Table of mean nearest-neighbour distance, band gap and density for crystals that contain oxygen

This entry holds the mean nearest-neighbour distance, band gap and density of 18 crystals that contain oxygen, as calculated with PBE in VASP.

| crystal | structure | mean nearest-neighbour distance (Å) | band gap (eV) | density (g/cm³) |
|---|---|---|---|---|
| VGaO4 | I-4m2 | 1.892 | 0.469 | 4.51 |
| AlBiO3 | P6_3/mmc | 1.981 | 1.389 | 7.16 |
| MgCuSO | Pmmm | 2.159 | 0.000 | 3.79 |
| AlRuBi2O6 | Pmm2 | 2.004 | 0.000 | 8.65 |
| AlRuBi2O6 | P4/mmm | 2.075 | 0.000 | 9.02 |
| BaCoCO2 | P4/mmm | 2.129 | 0.000 | 6.13 |
| LaTiO3 | P-3m1 | 2.181 | 0.000 | 5.83 |
| Y2TiCuO6 | P2_1/m | 2.024 | 0.000 | 5.49 |
| TaNbAg2O6 | Cm | 2.079 | 1.735 | 7.58 |
| Na4Zn2GeSnO8 | P-1 | 2.117 | 1.652 | 4.94 |
| SrCoO2 | P4/mmm | 2.104 | 0.000 | 5.56 |
| GdSc3O6 | Cm | 2.036 | 3.616 | 4.48 |
| Sr2ScNbO6 | Pmm2 | 2.111 | 1.595 | 4.95 |
| HfTeO5 | Pnma | 1.858 | 1.411 | 4.76 |
| AlInO3 | cubic perovskite | 2.012 | 0.000 | 6.14 |
| CaHfTiPbO6 | P-42c | 2.114 | 2.551 | 7.38 |
| ZrTiO4 | R-3m | 2.111 | 1.517 | 5.46 |
| ScTa2InO8 | P2 | 1.974 | 3.497 | 7.34 |

Knowing the band gap of a crystal here says little about its mean nearest-neighbour distance. The mean band gap is 2.903 eV for the 3 crystals that contain scandium and 0.715 eV for the rest.